## Calculated formation energy and density of crystals that contain calcium

The table lists the formation energy and density of 15 crystals that contain calcium, calculated with r2SCAN in VASP.

| crystal | formation energy (eV/atom) | density (g/cm³) |
|---|---|---|
| Ca3Sc2HfO9 (P-3m1) | -3.139 | 4.34 |
| Ca8BiSb3O2 (Amm2) | -1.830 | 4.24 |
| CaSiGe (R3m) | -0.480 | 3.37 |
| CaZrTiPbO6 (F-43m) | -3.035 | 6.18 |
| CaSe4S (Cmcm) | -0.548 | 3.51 |
| BaCaZr2O6 (Cmcm) | -3.601 | 5.40 |
| BaCaTa2O6 (P4/mmm) | -3.107 | 7.96 |
| CaZnO2 (I4_1/amd) | -2.369 | 4.79 |
| Ca2TiSnO6 (Fm-3m) | -2.891 | 4.64 |
| CaZr2PbO6 (P4/mmm) | -3.085 | 6.17 |
| SrCaTe2 (R-3m) | -1.976 | 4.52 |
| Ca2AuN (Heusler) | -0.353 | 6.38 |
| Ca3MgF8 (Pm-3m) | -4.088 | 3.26 |
| Ca2Pb2BiSbS (I4mm) | -0.772 | 6.27 |
| SrCaN (P2/c) | -0.801 | 2.90 |

The density is highest for BaCaTa2O6 and lowest for SrCaN, at 7.96 g/cm³ and 2.90 g/cm³. The formation energy and the density show no clear relation in this table.